**Calculated minimum optical phonon frequency, mean nearest-neighbour distance and maximum zone-centre phonon frequency without LO shift of crystals that contain lithium**

Calculations with rigid-ion Morse, run in LAMMPS 22 Jul 2025, supplied the minimum optical phonon frequency, mean nearest-neighbour distance and maximum zone-centre phonon frequency without LO shift of the 9 crystals that contain lithium collected in the table below. Unlike the other columns, the mean atomic mass needs no calculation of this kind, since it comes straight from the formula.

```
crystal              min. optical phonon at Γ (cm⁻¹)  mean nearest-neighbour distance (Å)  mean atomic mass (u)  max. phonon at Γ, no LO shift (cm⁻¹)
Li2ScAlO4 (P-3m1)                            -137.49                                1.914                    19                               1094.67
LiScO2 (P6_3/mmc)                             -98.76                                1.942                    21                               1053.40
LiZr2AlO6 (P4/mmm)                           -280.22                                2.196                    31                                997.75
LiAlSn2O6 (P4/mmm)                           -277.64                                2.129                    37                                874.79
Li8TiGeO8 (Amm2)                              112.42                                1.860                    17                                863.00
Li2MgZrO4 (I-4m2)                            -154.72                                2.090                    24                                825.15
Li2ZrNiO4 (C2/m)                              111.14                                2.056                    28                                786.16
LiCrO2 (R-3m)                                 261.93                                2.033                    23                                778.93
Sr2Li2Mg2O5 (P-3m1)                            90.57                                2.211                    29                                729.61
```

There is a general trend linking the two properties. Crystals whose mean nearest-neighbour distance is larger mostly have a mean atomic mass that is higher too. Not every crystal follows suit. Although Sr2Li2Mg2O5 exceeds LiAlSn2O6 in mean nearest-neighbour distance, with 2.211 Å against 2.129 Å, its mean atomic mass of 29 u is lower than that of LiAlSn2O6, which is 37 u.

In the table of phonon frequencies, a negative entry is the usual way of writing an imaginary frequency, and its presence tells us that the structure is not stable in this form.